We have now calculated the effective hole masses for 9 crystals of space group Cm, using PBEsol+D3(BJ) in SIESTA 5.4.2, and the results are collected in the table. Before these calculations, we relaxed all structures with PBEsol. Unlike the other columns, the mean atomic mass comes straight from the formula rather than from the calculations.

\begin{tabular}{lrr}
\hline
crystal & mean atomic mass (u) & hole mass (mₑ) \\
\hline
ZnCd3Se4 & 89.8 & 0.199 \\
Ga3AsP2 & 57.7 & 0.200 \\
Al5InN6 & 27.8 & 0.846 \\
Al3AsP2 & 36.3 & 0.369 \\
AlGa6InN8 & 42.0 & 0.516 \\
LiLu4CuAg2S8 & 77.7 & 0.534 \\
Al2GaInO6 & 33.5 & 3.903 \\
Mg2Al3InO8 & 26.6 & 3.464 \\
Mg2Zn3O5 & 32.5 & 0.776 \\
\hline
\end{tabular}

Where the mean atomic mass is higher, the effective hole mass is usually smaller. Compare LiLu4CuAg2S8 with Al3AsP2. The mean atomic mass is higher for LiLu4CuAg2S8 (77.7 u against 36.3 u), but the effective hole mass of LiLu4CuAg2S8 is larger (0.534 mₑ against 0.369 mₑ). Of the crystals in the table, Al2GaInO6 has the largest effective hole mass, at 3.903 mₑ, and ZnCd3Se4 the smallest, at 0.199 mₑ.